# Computed minimum direct gaps across crystals that contain lead

Below are 8 crystals that contain lead with their minimum direct gaps, as calculated using Quantum ESPRESSO 7.5 with WC. Before these calculations, all structures were relaxed using PBEsol. Mean atomic mass in the table comes from the chemical formula, not from the calculations.

```
crystal                    minimum direct gap (eV)  mean atomic mass (u)
PbCl2 (Pnma)                                  3.81                 92.70
HfTiPb2O6 (Pmm2)                              2.36                 73.68
HfSnPb2O6 (Pmm2)                              2.36                 80.76
ScTaPb2O6 (I4/m)                              2.35                 73.63
PbZrO3 (cubic perovskite)                     2.33                 69.28
HfSnPb2O6 (Amm2)                              2.30                 80.76
SrTi2PbO6 (Pmm2)                              2.22                 48.65
Si2PbC3 (P3m1)                                1.15                 49.90
```

Crystals with a larger minimum direct gap mostly have a higher mean atomic mass as well, though not in every case. One exception: ScTaPb2O6 has the larger minimum direct gap (2.35 eV against 2.30 eV for HfSnPb2O6 (Amm2)), yet its mean atomic mass (73.63 u) is lower than that of HfSnPb2O6 (Amm2) (80.76 u). The largest minimum direct gap in the table belongs to PbCl2 (3.81 eV), the smallest to Si2PbC3 (1.15 eV).